This screening covered 12 sheets that contain sulfur. Their minimum direct gap and mean nearest-neighbour distance were computed with LDA in SIESTA and are collected in the table.

| crystal | form | minimum direct gap (eV) | mean nearest-neighbour distance (Å) |
|---|---|---|---|
| InBiTe2S | single layer | 1.0 | 2.8626 |
| SnBiSbS4 | parallel, S over S | 0.7 | 2.7629 |
| Zr3Se5S | single layer | 0.6 | 2.6181 |
| Sn2SeS3 | 2 layers | 0.9 | 2.6024 |
| HfSeS | single layer | 1.4 | 2.5552 |
| ZrHfS4 | 2 layers | 0.8 | 2.5156 |
| Ge2SeS | single layer | 1.1 | 2.4652 |
| Pt2SnSe3S3 | single layer | 1.4 | 2.4369 |
| GaInS2 | 4 layers | 0.9 | 2.4271 |
| PtSnS4 | single layer | 1.7 | 2.4144 |
| ZrSeS2 | 2 layers | 0.5 | 2.4112 |
| PtS2 | 2 layers | 1.0 | 2.3774 |

Knowing the minimum direct gap of a crystal in this set tells us little about its mean nearest-neighbour distance. Of all the crystals in the table, PtSnS4 has the largest minimum direct gap (1.7 eV) and ZrSeS2 has the smallest minimum direct gap (0.5 eV).